# Nickel-doped crystals: calculated distance to the site's neighbours, change in volume per atom and substitution energy

The values in the table below are the distance to the site's neighbours, change in volume per atom and substitution energy of 12 nickel-doped crystals, calculated with r2SCAN using VASP.

| crystal | crystal structure | defect | mean distance to neighbours (Å) | change in volume (%) | substitution energy (eV) |
|---|---|---|---|---|---|
| CdTe | zinc blende | Ni-doped, cell of 32 atoms | 2.568 | −2.22 | 1.72 |
| BiFeO3 | R3c | Ni-doped, cell of 30 atoms | 2.040 | −1.09 | 2.00 |
| ZrO2 | P2_1/c | Ni-doped, cell of 24 atoms | 2.091 | −2.50 | 10.47 |
| MgCuP | Pnma | Ni-doped, cell of 24 atoms | 2.378 | −1.28 | −0.28 |
| Al2Ga3As2P3 | Cm | Ni-doped, cell of 30 atoms | 2.279 | −1.28 | 2.23 |
| MnAl12 | Im-3 | Ni-doped, cell of 26 atoms | 2.683 | −1.81 | −0.26 |
| AlCo | CsCl type | Ni-doped, cell of 32 atoms | 2.459 | 0.32 | 0.01 |
| Ga5Pd | I4/mcm | Ni-doped, cell of 24 atoms | 2.573 | −1.90 | 0.43 |
| SiC | P6_3mc | Ni-doped, cell of 32 atoms | 1.959 | 0.47 | 4.20 |
| BaAl9Fe2 | P6/mmm | Ni-doped, cell of 24 atoms | 2.475 | −0.23 | −1.35 |
| HgTe | zinc blende | Ni-doped, cell of 32 atoms | 2.533 | −2.54 | 0.71 |
| TiSi | Cmmm | Ni-doped, cell of 32 atoms | 2.695 | −1.12 | −0.37 |

The substitution energy and the distance to the site's neighbours broadly run against each other here, so that a higher substitution energy usually comes with a smaller distance to the site's neighbours. Ni-doped CdTe and Ni-doped MgCuP go against the trend. With a substitution energy of 1.72 eV, Ni-doped CdTe lies above Ni-doped MgCuP at −0.28 eV, while its distance to the site's neighbours is larger, at 2.568 Å against 2.378 Å. The highest substitution energy belongs to Ni-doped ZrO2 and the lowest substitution energy belongs to Ni-doped BaAl9Fe2, with values of 10.47 eV and −1.35 eV. The defects considered are neutral, and the energies are for exchanging atoms with the pure elements.